# Table: transverse speed of sound, Poisson's ratio and band gap of crystals with the zinc-blende structure

I've put the transverse speed of sound, Poisson's ratio and band gap of 9 crystals with the zinc-blende structure into the table below. The figures come from RPBE calculations run in SIESTA 5.4.2.

| crystal | transverse speed of sound (km/s) | Poisson's ratio | band gap (eV) |
|---|---|---|---|
| SiC | 7.81 | 0.1534 | 1.450 |
| SnC | 3.56 | 0.2048 | 0.672 |
| ZnTe | 2.07 | 0.2797 | 1.283 |
| HfN | 2.81 | 0.3077 | 0.000 |
| CdTe | 1.45 | 0.3290 | 0.624 |
| CdS | 1.97 | 0.3334 | 1.245 |
| HgTe | 1.34 | 0.3468 | 0.000 |
| TiC | 3.33 | 0.3834 | 0.522 |
| WC | 1.52 | 0.4476 | 0.000 |

Replacing one element by the next one down its group lowers the band gap at each step: ZnTe 1.283 eV, CdTe 0.624 eV, HgTe 0.000 eV. In most cases a larger band gap goes with a lower Poisson's ratio, although there are exceptions. CdS goes against this: its band gap is larger than that of HfN (1.245 eV against 0.000 eV), yet its Poisson's ratio is higher (0.3334 against 0.3077).